The table below lists the mean nearest-neighbour distance and energy above the bulk of 10 single layers, which I calculated with PET-MAD-S 1.6+D3(BJ) in UPET.

```
crystal  mean nearest-neighbour distance (Å)  energy above the bulk (J/m²)
ScCl3                                 2.4924                          0.19
AlGaCl6                               2.3319                          0.21
MgZnCl4                               2.4714                          0.23
ZrNCl                                 2.3388                          0.26
B4PN3                                 1.5085                          0.26
BaSnF4                                2.3201                          0.31
In2Te5                                2.8137                          0.31
V2O5                                  1.6855                          0.35
MoSe2                                 2.5264                          0.43
SnF4                                  1.9457                          0.49
```

There is no consistent pattern linking mean nearest-neighbour distance to energy above the bulk among these entries. Of all entries, SnF4 shows the highest energy above the bulk (0.49 J/m²), while ScCl3 shows the lowest energy above the bulk (0.19 J/m²). The mean nearest-neighbour distance of ScCl3, 2.4924 Å, is close to that of MoSe2, 2.5264 Å. Their energies above the bulk are not close: 0.19 J/m² for ScCl3 and 0.43 J/m² for MoSe2.